Crystals that contain oxygen compared by effective hole mass and density

Here we give calculated effective hole mass and density for 11 crystals that contain oxygen. All values come from PBE runs in CP2K.

```
crystal,structure,hole mass (mₑ),density (g/cm³)
ZrTiPb2O6,I4mm,0.522,7.613
Ca2TaInO6,P4/mmm,0.628,5.717
LaYO3,P3m1,1.122,5.969
Sr3ZrHfO7,I4mm,1.370,5.880
Ca2ScNbO6,P4/mmm,1.379,3.943
CaHClO,P6_3mc,1.408,2.312
Li2ZrAlBO6,R3m,1.778,2.756
BaHfFe2O6,R3,1.874,6.821
TiSi2CO8,P3,1.897,2.167
MgHfB2O6,R-3,2.031,5.251
KNO3,R3m,3.816,1.985
```

Crystals with a larger effective hole mass tend to have a lower density. BaHfFe2O6 runs against this trend: its effective hole mass is larger than that of Ca2TaInO6 (1.874 mₑ against 0.628 mₑ), yet its density, at 6.821 g/cm³, is higher than the 5.717 g/cm³ of Ca2TaInO6. Averaged over the 3 entries that contain hafnium, the density is 5.984 g/cm³. For the rest it is 4.058 g/cm³.